This table lists 13 point defects in crystals that contain boron together with their density of states near the Fermi level, change in volume per atom and distance to the site's neighbours, each computed with r2SCAN as implemented in VASP.

| crystal | crystal structure | defect | DOS within 0.4 eV of the Fermi level (states/eV per atom) | change in volume (%) | mean distance to neighbours (Å) |
|---|---|---|---|---|---|
| LuB2C2 | P4/mbm | 12.5% N | 0.171 | -0.6 | 1.53 |
| YB2 | P6/mmm | Zr-doped, cell of 24 atoms | 0.273 | -2.1 | 2.64 |
| YSc3B8 | P6/mmm | C-doped, cell of 24 atoms | 0.269 | -1.5 | 1.74 |
| Fe5SiB2 | I4/mcm | Al-doped, cell of 32 atoms | 0.546 | 3.2 | 2.32 |
| AlMoB | Cmcm | Mn-doped, cell of 30 atoms | 0.243 | -0.6 | 2.32 |
| Ta5B6 | Cmmm | 16.7% N | 0.257 | 3.3 | 2.15 |
| WB2 | P6_3/mmc | 25% Ta | 0.254 | 1.6 | 2.39 |
| VB2 | P6/mmm | C-doped, cell of 24 atoms | 0.409 | -0.4 | 1.67 |
| ReB2 | P6_3/mmc | 12.5% Mo | 0.223 | 0.4 | 2.26 |
| MgAlB4 | Immm | Ga-doped, cell of 24 atoms | 0.134 | 1.2 | 2.45 |
| TiB2 | P6/mmm | W-doped, cell of 24 atoms | 0.200 | -0.1 | 2.39 |
| CoNi3B2 | Fmm2 | 25% Fe | 0.682 | 0.6 | 2.46 |
| HfTiB4 | P6/mmm | V-doped, cell of 24 atoms | 0.175 | -1.1 | 2.37 |

For the crystals listed, knowledge of the density of states near the Fermi level gives little indication of the change in volume per atom. The density of states near the Fermi level is highest for CoNi3B2 with 25% Fe, at 0.682 states/eV per atom, and lowest for Ga-doped MgAlB4, at 0.134 states/eV per atom.